The table below lists the ionisation energy, minimum direct gap and electron affinity of 12 films with (110) faces, calculated with PBEsol in GPAW 26.7.0 with local orbitals.

| crystal | crystal structure | film | ionisation energy (eV) | minimum direct gap (eV) | electron affinity (eV) |
|---|---|---|---|---|---|
| Ge2SnPb3Te6(110) | – | 10 Å, Ge at the surface | 4.5 | 0.46 | 4.13 |
| HgSe(110) | – | 9 Å, Se at the surface | 5.3 | 0.60 | 4.67 |
| HgTe(110) | zinc blende | 6.9 Å | 4.8 | 0.81 | 4.01 |
| GeSn(110) | zinc blende | 8.7 Å, H-capped | 4.3 | 0.84 | 3.58 |
| CuInS2(110) | I-42d | 5.8 Å | 5.1 | 0.95 | 4.15 |
| GaSb(110) | zinc blende | 8.6 Å | 4.4 | 1.06 | 3.84 |
| Si(110) | diamond | 7.7 Å, H-capped | 4.6 | 1.18 | 3.46 |
| LiGaS2(110) | Pna2_1 | 10.1 Å | 4.9 | 1.72 | 3.15 |
| Zn5Se2S3(110) | – | 10 Å, Se at the surface | 5.7 | 2.15 | 3.55 |
| SiS2(110) | I-42d | 9.5 Å | 6.4 | 2.41 | 3.99 |
| ZnS(110) | – | 10 Å, S at the surface | 6.1 | 2.43 | 3.64 |
| SnSiO4(110) | C222_1 | 15.3 Å | 8.2 | 2.75 | 5.62 |

Crystals with a higher ionisation energy tend to have a larger minimum direct gap as well, although the trend is not without exceptions. An exception is HgSe(110). Its ionisation energy (5.3 eV) is higher than that of GaSb(110) (4.4 eV), yet its minimum direct gap, 0.60 eV, is smaller than the 1.06 eV of GaSb(110).

The comparison of Ge2SnPb3Te6(110) with GeSn(110) gives a further exception. With 4.5 eV, the ionisation energy of Ge2SnPb3Te6(110) is higher than the 4.3 eV of GeSn(110), whereas the minimum direct gap of Ge2SnPb3Te6(110), at 0.46 eV, is smaller than that of GeSn(110), at 0.84 eV. Of the crystals in the table, 3 contain silicon. Their minimum direct gap averages 2.11 eV, against 1.22 eV for the others.